We calculated the density, formation energy and mean nearest-neighbour distance of 16 crystals of space group P4/mmm with PBEsol, using VASP. The results are collected in the table.

```
crystal     density (g/cm³)  formation energy (eV/atom)  mean nearest-neighbour distance (Å)
KScCo2O6              4.906                       -1.54                                1.972
V2GaNiN               7.164                       -0.63                                2.075
LuPb2AsO6             9.443                       -1.64                                2.120
La2HgGeO6             7.905                       -1.98                                2.122
LuTaPb2O6            10.163                       -2.31                                2.170
Ba2LuAg3O6            7.279                       -1.67                                2.197
Cu2ClF                5.612                       -0.52                                2.231
GdYN2                 7.788                       -1.82                                2.445
Cu2AgPd              10.513                       -0.04                                2.628
Ti2SnPbSe6            6.233                       -0.54                                2.660
Ta5Nb2Ru7            13.706                       -0.27                                2.694
Al3Mo                 4.725                       -0.04                                2.745
La2In8Co              7.921                       -0.40                                3.017
ZnSiBi2               9.169                        0.35                                3.097
LuYTl6               12.230                       -0.25                                3.283
NaPb                  6.957                       -0.14                                3.330
```

The density did not follow the mean nearest-neighbour distance in any clear way here. The density ranged from 4.725 g/cm³ for Al3Mo to 13.706 g/cm³ for Ta5Nb2Ru7.